Computed density of states near the Fermi level and mean nearest-neighbour distance for crystals that contain indium

We calculated the density of states near the Fermi level and mean nearest-neighbour distance of 12 crystals that contain indium with PBE, using VASP 6.6.1, and collected the results in this table. The mean atomic mass is taken from the formula rather than from the calculations.

| crystal | structure | DOS within 0.2 eV of the Fermi level (states/eV per atom) | mean atomic mass (u) | mean nearest-neighbour distance (Å) |
|---|---|---|---|---|
| Ga3InAsN3 | P3m1 | 0.1 | 55.12 | 2.07 |
| InCu2N | Cmcm | 0.3 | 63.98 | 2.09 |
| InCu4Ge | P-6m2 | 0.3 | 73.61 | 2.57 |
| HfNbIn2Si2 | P-3m1 | 0.4 | 92.87 | 2.76 |
| In2PTe | Imma | 0.2 | 97.05 | 2.79 |
| InCuAg2 | Pmm2 | 0.3 | 98.53 | 2.87 |
| InAg | P4/mmm | 0.4 | 111.34 | 3.09 |
| InAgSn | half-Heusler | 0.3 | 113.80 | 2.98 |
| InAgSn2 | C2/m | 0.4 | 115.03 | 3.06 |
| InCuAu | Cmcm | 0.3 | 125.11 | 2.77 |
| In2Tl | P6/mmm | 0.5 | 144.67 | 3.23 |
| In2Au3SnBi3 | P3m1 | 0.4 | 174.02 | 2.93 |

There is a general tendency here: the mean atomic mass is mostly higher where the mean nearest-neighbour distance is larger. InAg and InCuAu go against the trend. With 3.09 Å against 2.77 Å, InAg has the larger mean nearest-neighbour distance, yet its mean atomic mass of 111.34 u is lower than the 125.11 u of InCuAu. The same happens with InAgSn2 and In2Au3SnBi3: InAgSn2 has the larger mean nearest-neighbour distance, 3.06 Å versus 2.93 Å, while its mean atomic mass is lower, 115.03 u versus 174.02 u.